Table of elastic constant C13 and minimum optical phonon frequency for crystals of space group I4/mmm

Each row of the table is one of 11 crystals of space group I4/mmm, with its elastic constant C13 and minimum optical phonon frequency as obtained from PET-MAD-S 1.6 calculations in UPET.

| crystal | C13 (GPa) | min. optical phonon at Γ (cm⁻¹) |
|---|---|---|
| Cd4PbS5 | 47.09 | 38.62 |
| Ta2W3CN4 | 204.40 | −61.03 |
| Sc3AlN4 | 113.35 | 62.41 |
| V2Se5 | 20.56 | 37.93 |
| SrCa2F6 | 47.37 | 105.26 |
| Ba3PtO4 | 28.40 | −29.31 |
| Al3W2 | 117.39 | 118.55 |
| TiAl3 | 42.14 | 204.47 |
| HfTi2C3 | 92.70 | 164.61 |
| Mg4PbS5 | 39.59 | 57.53 |
| NbAl3 | 53.82 | 182.46 |

Of the crystals in the table, TiAl3 has the highest minimum optical phonon frequency, at 204.47 cm⁻¹, and Ta2W3CN4 has the lowest, at −61.03 cm⁻¹. In this table, the minimum optical phonon frequency and the elastic constant C13 show no clear relation to each other. The 4 crystals that contain aluminium have a mean minimum optical phonon frequency of 141.97 cm⁻¹, against 44.80 cm⁻¹ for the rest. In the phonon table, a negative frequency stands for an imaginary one. An imaginary frequency means that the structure is not stable in this form.